Computed band gaps for a set of crystals of two elements

Table 1 gives calculated values of band gaps for 8 crystals of two elements. The calculations used DD-r2SCANH and were run in VASP. All calculations start from structures that had been relaxed with r2SCAN+D3(BJ). The mean atomic mass is not a calculated result. It follows directly from the chemical formula.

| crystal | structure | band gap (eV) | mean atomic mass (u) |
|---|---|---|---|
| RuO4 | C2/c | 4.68 | 33.01 |
| BS | R-3m | 3.19 | 21.44 |
| PdO2 | CdI2 type | 1.88 | 46.14 |
| HgSe | P3_221 | 1.58 | 139.78 |
| WS2 | P6_3/mmc | 1.51 | 82.65 |
| MoS2 | P6_3/mmc | 1.36 | 53.36 |
| MoSe2 | P6_3/mmc | 1.28 | 84.63 |
| InTe | R3m | 1.20 | 121.21 |

Across the table, the band gap is largest for RuO4 and smallest for InTe. The two values are 4.68 eV and 1.20 eV. The data show a tendency for the mean atomic mass and the band gap to move in opposite directions. A crystal with a higher mean atomic mass mostly has a smaller band gap. A counterexample is found in HgSe and MoS2. With 139.78 u against 53.36 u, HgSe has the higher mean atomic mass. With 1.58 eV against 1.36 eV, its band gap is still larger than that of MoS2.